Each row of the table is one of 6 crystals of space group P-6m2. The columns give the static permittivity, refractive index and minimum direct gap. These are results of PBE calculations in Quantum ESPRESSO 7.5.

| crystal | static relative permittivity | long-wavelength refractive index | minimum direct gap (eV) |
|---|---|---|---|
| KSrCO3F | 11.82 | 1.519 | 4.1 |
| Mg2ZnO3 | 10.71 | 1.891 | 2.4 |
| Be2AlN2Cl | 21.01 | 2.260 | 2.0 |
| Y2MgSe4 | 14.01 | 2.361 | 1.6 |
| Y2Te2S | 16.27 | 2.702 | 1.5 |
| YHSe | 14.54 | 2.958 | 1.9 |

The highest refractive index in the table belongs to YHSe, at 2.958. The lowest belongs to KSrCO3F, at 1.519. As a rule, a higher refractive index goes with a smaller minimum direct gap in this table. Compare YHSe with Y2MgSe4. YHSe has a refractive index of 2.958, Y2MgSe4 one of 2.361. Still, YHSe has a larger minimum direct gap, with 1.9 eV against 1.6 eV.